Calculations with PET-OMAD-S in UPET supply the longitudinal speed of sound, bulk modulus and Poisson's ratio of the 9 crystals of space group P1 shown below.

```
crystal	longitudinal speed of sound (km/s)	bulk modulus (GPa)	Poisson's ratio
Sr4Hf4Pb4BiAs	2.893	47.78	0.30
Zn4Cd6Te3SeS6	3.996	56.25	0.34
AlIn5AsP5	4.774	64.77	0.30
Cu3AgGe2S6	4.841	77.20	0.36
Al3In3AsP5	5.442	71.00	0.30
Si10Ge5Sn	6.041	76.34	0.26
Ta2NbW3C5	6.151	318.81	0.27
HfSi2Ge2SnN8	6.509	156.17	0.28
Si22GeSn	7.329	83.63	0.26
```

The 3 crystals that contain silicon have a mean Poisson's ratio of 0.27, while the remaining crystals have a mean of 0.31. Crystals with a higher Poisson's ratio tend, on the whole, to have a lower longitudinal speed of sound. The tendency does not hold for Cu3AgGe2S6 and Sr4Hf4Pb4BiAs. With a Poisson's ratio of 0.36, Cu3AgGe2S6 lies above Sr4Hf4Pb4BiAs at 0.30, yet the longitudinal speed of sound of Cu3AgGe2S6 is higher, with 4.841 km/s against 2.893 km/s.